## Band gaps computed for crystals that contain tin

This file covers 11 crystals that contain tin. Their band gaps are results of calculations with PBE0 in PySCF, not measured values. Structural relaxation was carried out separately, with rev-vdW-DF2, before the properties were computed. Unlike the other columns, the mean atomic mass is obtained from the formula alone.

| crystal | structure | mean atomic mass (u) | band gap (eV) |
|---|---|---|---|
| SnPbBr4 | P2/m | 108 | 3.477 |
| SnPbI4 | P2/m | 139 | 3.274 |
| ZnSnSeS | P-6m2 | 74 | 2.054 |
| SnSe | wurtzite | 99 | 1.784 |
| Ge3SnSe4 | Pm | 82 | 1.766 |
| Sn4Se3S | Pm | 93 | 1.763 |
| SnSe | Pnma | 99 | 1.734 |
| Sn4TeSe2S | Pm | 99 | 1.561 |
| Ge2Sn2TeSe2S | Pm | 88 | 1.446 |
| GeSnTeSe | Pmn2_1 | 99 | 1.183 |
| Sn2TeSe | Amm2 | 111 | 0.903 |

The band gap does not follow the mean atomic mass in any evident way within this set. The 4 crystals that contain tellurium have a mean band gap of 1.273 eV, compared with 2.265 eV for the others. Within the table, the band gap is largest for SnPbBr4, at 3.477 eV, and smallest for Sn2TeSe, at 0.903 eV.